**Calculated band gaps for crystals that contain zinc**

For 15 crystals that contain zinc, the band gaps were computed at the r2SCAN+D3(BJ) level with VASP. The values are given in the table. The mean atomic mass was not a result of the calculations but followed from the chemical formula.

| crystal | structure | band gap (eV) | mean atomic mass (u) |
|---|---|---|---|
| LiZnP | half-Heusler | 1.54 | 34 |
| ZnCdH4O4 | P2/m | 2.56 | 25 |
| ZnH6C2 | P2_1/c | 4.71 | 11 |
| ZnPS3 | C2/m | 2.60 | 39 |
| Mg2ZnN2 | I4/mmm | 0.66 | 28 |
| ZnSe | P6_222 | 1.33 | 72 |
| ZnSnN2 | P3m1 | 0.00 | 53 |
| ZnGa2SnO6 | P-6m2 | 0.00 | 42 |
| Zn4Te3Se | Pmm2 | 1.60 | 90 |
| MgZnBrN | R3m | 1.74 | 46 |
| ZnSiN2 | P-6m2 | 0.00 | 30 |
| ZnGeN2 | P-6m2 | 0.00 | 42 |
| ZnSiO3 | R3m | 0.00 | 28 |
| ZnS | zinc blende | 2.79 | 49 |
| HfZnGa2O6 | P-6m2 | 0.00 | 48 |

Grouping the crystals showed a mean band gap of 0.48 eV for the 5 that contain nitrogen, against 1.71 eV for all others. The values gave no indication of a clear link between the band gap and the mean atomic mass. These results did not indicate whether all listed crystals are accessible in practice, and some of them have been described only on paper.